Set: 11 crystals of space group P4/nmm. Quantities: maximum zone-centre phonon frequency without LO shift, volume per atom, minimum optical phonon frequency and formation energy. Source: LDA calculations in VASP.

```
crystal  max. phonon at Γ, no LO shift (cm⁻¹)  volume per atom (Å³)  min. optical phonon at Γ (cm⁻¹)  formation energy (eV/atom)
KNaTe                                   193.6                32.201                               60                      -1.017
KCuTe                                   158.2                24.998                              -47                      -0.523
BaLiTeF                                 376.8                22.861                               73                      -2.467
BaCdAsF                                 262.1                21.696                               63                      -1.990
BaCdPF                                  300.0                20.830                               63                      -1.965
NaAgSe                                  181.2                20.173                               55                      -0.606
TiAg                                    306.2                16.025                              101                      -0.089
PtW                                     218.7                15.130                               52                      -0.218
LiBeAs                                  571.6                13.712                              115                      -0.516
WO3                                    1055.1                13.683                             -152                      -2.451
LiNiBC                                 1248.8                10.428                              -60                       0.536
```

A higher maximum zone-centre phonon frequency without LO shift usually goes with a smaller volume per atom in this table. BaLiTeF goes against this. Its maximum zone-centre phonon frequency without LO shift is higher than that of PtW (376.8 cm⁻¹ against 218.7 cm⁻¹). Yet its volume per atom is larger (22.861 Å³ against 15.130 Å³).

The volume per atom spans from 10.428 Å³ for LiNiBC to 32.201 Å³ for KNaTe. Split the table by whether the crystals contain tellurium. The 3 that do have a mean volume per atom of 26.687 Å³. The others have 16.460 Å³.

In this table, imaginary frequencies are written as negative numbers. A structure with an imaginary frequency is not stable in this form.